I calculated the minimum direct gap, electron affinity and mean nearest-neighbour distance of 20 films with (010) faces that contain phosphorus with r2SCAN, using VASP, and collect the results in the table below.

| crystal | crystal structure | film | minimum direct gap (eV) | electron affinity (eV) | mean nearest-neighbour distance (Å) |
|---|---|---|---|---|---|
| B4PN3(010) | Cm | 4.1 Å | 0.5 | 5.572 | 1.56 |
| AlGa2As2P(010) | Imm2 | 5.9 Å | 0.9 | 4.912 | 2.40 |
| AlGa3As3P(010) | Cm | 6.0 Å | 0.8 | 4.862 | 2.39 |
| OsP2(010) | Pnnm | 14.7 Å | 0.8 | 4.844 | 2.26 |
| In3AsPN(010) | Cm | 8.1 Å | 1.2 | 4.238 | 2.28 |
| Al5SbAs2P2(010) | Imm2 | 8.1 Å | 1.3 | 4.180 | 2.41 |
| Al2In2BP5(010) | Cm | 7.7 Å | 1.6 | 4.142 | 2.22 |
| CdP2(010) | Pna2_1 | 8.2 Å | 1.0 | 4.112 | 2.31 |
| AlGaInP3(010) | Cm | 7.9 Å | 1.9 | 4.014 | 2.37 |
| Ga6As5P(010) | Cm | 17.9 Å | 1.4 | 4.004 | 2.41 |
| Ga3As2P(010) | Imm2 | 11.8 Å | 1.7 | 3.998 | 2.38 |
| In3SbAsP(010) | Cm | 8.9 Å | 1.3 | 3.827 | 2.60 |
| Al3AsPN(010) | Imm2 | 7.4 Å | 1.1 | 3.793 | 2.11 |
| GaIn3P4(010) | Cm | 8.1 Å | 2.0 | 3.665 | 2.43 |
| Al3Ga2P5(010) | Cm | 3.9 Å | 2.6 | 3.665 | 2.28 |
| Al3SbPN(010) | Cm | 3.6 Å | 2.4 | 3.630 | 2.02 |
| Ga4InP5(010) | Cm | 3.9 Å | 2.4 | 3.623 | 2.30 |
| Al4Sb2AsP(010) | Cm | 4.1 Å | 2.2 | 3.614 | 2.41 |
| Ga3InAs2P2(010) | Cm | 4.0 Å | 2.3 | 3.579 | 2.35 |
| AlIn2P3(010) | Cc | 3.5 Å | 2.6 | 3.180 | 2.39 |

As a rule, though not without exception, a crystal with a larger minimum direct gap has a smaller electron affinity here. The trend breaks down for Al2In2BP5(010) relative to Al3AsPN(010). Its minimum direct gap is larger, at 1.6 eV against 1.1 eV, but its electron affinity is larger, at 4.142 eV against 3.793 eV.